The mean nearest-neighbour distance and density in the following table were computed in UPET 0.3.1 with PET-OMat-S, for 18 crystals of space group I4/mmm.

```
crystal     mean nearest-neighbour distance (Å)  density (g/cm³)
Ca2CuI2Cl4                                2.585            3.027
C                                         1.524            3.313
Ba2CaN2                                   2.429            4.246
Sr3Ti2O7                                  2.129            4.913
CaFe2P2                                   2.367            4.913
Cs2HgPdI6                                 3.002            4.941
BaMn2P2                                   2.487            5.516
BaYAs                                     2.955            5.706
SrFe2As2                                  2.520            6.303
Cd3TeSe2                                  2.840            6.750
Al3Au                                     2.851            6.960
ZrHf2Si2N5                                2.015            8.760
ThFe2                                     2.639            9.858
TaGa3                                     2.701           10.105
Ir2Si2Ge                                  2.520           10.488
Hf2TiN3                                   2.185           11.114
ZrTa2C3                                   2.242           11.517
W                                         2.693           18.455
```

The mean nearest-neighbour distance does not follow the density in any obvious pattern here. Of all the crystals here, Cs2HgPdI6 has the largest mean nearest-neighbour distance (3.002 Å), while C has the smallest (1.524 Å). Compare Sr3Ti2O7 and Cs2HgPdI6. Their densities are 4.913 g/cm³ and 4.941 g/cm³, nearly equal, but their mean nearest-neighbour distances are 2.129 Å and 3.002 Å.